### Calculated minimum direct gap, electron affinity and ionisation energy for sheets that contain tin

Below are the minimum direct gap, electron affinity and ionisation energy of 6 sheets that contain tin. Each value was computed with LDA in PySCF 2.15.1. The crystal structures were relaxed beforehand with rVV10.

```
crystal            form  minimum direct gap (eV)  electron affinity (eV)  ionisation energy (eV)
GeSnBi4S8  single layer                      1.0                    5.77                   6.398
GeSnI2Br2      3 layers                      1.8                    4.76                   6.374
PtSnSe4        2 layers                      0.9                    4.90                   5.531
SnBiSbTe4      2 layers                      0.4                    4.72                   5.158
SnS        single layer                      1.5                    3.51                   4.974
SnSb2Te4   single layer                      0.8                    3.82                   4.383
```

Crystals with a larger electron affinity tend to have a higher ionisation energy. PtSnSe4 and GeSnI2Br2 run against this tendency. Although the electron affinity of PtSnSe4 is larger, 4.90 eV as against 4.76 eV, its ionisation energy (5.531 eV) is lower than that of GeSnI2Br2 (6.374 eV).